## Computed minimum direct gap and density for crystals that contain phosphorus

For 8 crystals that contain phosphorus, the minimum direct gap and density were calculated with PBEsol using the unnamed code, and the results are given in the table.

| crystal | minimum direct gap (eV) | density (g/cm³) |
|---|---|---|
| GaAlP2 (Ima2) | 1.46 | 3.24 |
| ScAl2Ga3P6 (P3m1) | 1.55 | 3.24 |
| AlB5As2P4 (Cm) | 1.33 | 3.62 |
| AlGa2AsP2 (P3m1) | 1.31 | 3.99 |
| Al2InAs2P (I-4m2) | 1.18 | 4.10 |
| Ga2InP3 (C222) | 1.12 | 4.41 |
| AlIn3AsP3 (Cm) | 0.89 | 4.54 |
| GaIn3As2P2 (P-4m2) | 0.17 | 5.13 |

A mean density of 4.54 g/cm³ is obtained for the 4 crystals that contain indium, and one of 3.52 g/cm³ for the rest. In most cases, the minimum direct gap is smaller where the density is higher. It should be kept in mind that such calculations do not establish whether each of these crystals can be synthesized. Some are known only as computed structures.